## Results for crystals that contain carbon: volume per atom and longitudinal speed of sound

Listed are 11 crystals that contain carbon with their volume per atom and longitudinal speed of sound, as calculated in MACE 0.3.16 with MACE-MPA-0.

```
crystal,structure,volume per atom (Å³),longitudinal speed of sound (km/s)
Si2Ge3Sn2C,Pmm2,21.592,3.991
Ge5Sn3C2,Imm2,21.342,4.140
Ta4NbMo3C4,Pm,13.324,5.899
TaCrWC,P3m1,13.283,4.733
Li6SeC,P-6m2,13.010,5.580
Hf2TaNbC4,P4/mmm,11.891,7.099
WSiC2,Pmn2_1,11.489,5.946
Ta3Nb4VC8,Cm,11.477,6.547
Ta2Nb3C2N3,Amm2,11.238,6.951
Cr6Cu2CN,Fm-3m,10.911,6.837
Ti3Nb3C2N4,P3m1,10.380,8.309
```

In volume per atom, the table spanned 10.380 Å³ (Ti3Nb3C2N4) to 21.592 Å³ (Si2Ge3Sn2C). Where the volume per atom was larger, the longitudinal speed of sound was mostly lower. Hf2TaNbC4 and Ta3Nb4VC8 did not fit the tendency. Hf2TaNbC4 had the larger volume per atom, 11.891 Å³ against 11.477 Å³, and still the higher longitudinal speed of sound, 7.099 km/s against 6.547 km/s. Averaged over the 3 crystals that contain nitrogen, the volume per atom was 10.843 Å³. For the rest it was 14.676 Å³.